This table gives calculated maximum zone-centre phonon frequency without LO shift and formation energy for 11 crystals of space group Imm2. The method is SevenNet-0, and the calculations were done in SevenNet.

| crystal | max. phonon at Γ, no LO shift (cm⁻¹) | formation energy (eV/atom) |
|---|---|---|
| BaZrAl2O6 | 741.0 | -2.9329 |
| MgSiO3 | 863.8 | -2.5958 |
| KYCuO3 | 550.0 | -1.8880 |
| Hf2Ti2NbN5 | 525.9 | -1.6362 |
| TiTaNbN3 | 455.4 | -1.2384 |
| Al3AsP2 | 400.5 | -0.5990 |
| MgHg2Te2S | 273.6 | -0.4623 |
| AlGaInP3 | 391.0 | -0.4198 |
| AlGa4As5 | 307.5 | -0.3809 |
| ZrHfNb2W2 | 156.0 | -0.0667 |
| FeCoNi | 217.8 | -0.0353 |

As a rule here, the maximum zone-centre phonon frequency without LO shift is lower in crystals whose formation energy is higher. MgSiO3 and BaZrAl2O6 go against this. Although MgSiO3 has the higher formation energy of the two (-2.5958 eV/atom and -2.9329 eV/atom), its maximum zone-centre phonon frequency without LO shift of 863.8 cm⁻¹ is higher than the 741.0 cm⁻¹ of BaZrAl2O6. FeCoNi has the highest formation energy in the table, -0.0353 eV/atom. The lowest formation energy belongs to BaZrAl2O6, at -2.9329 eV/atom.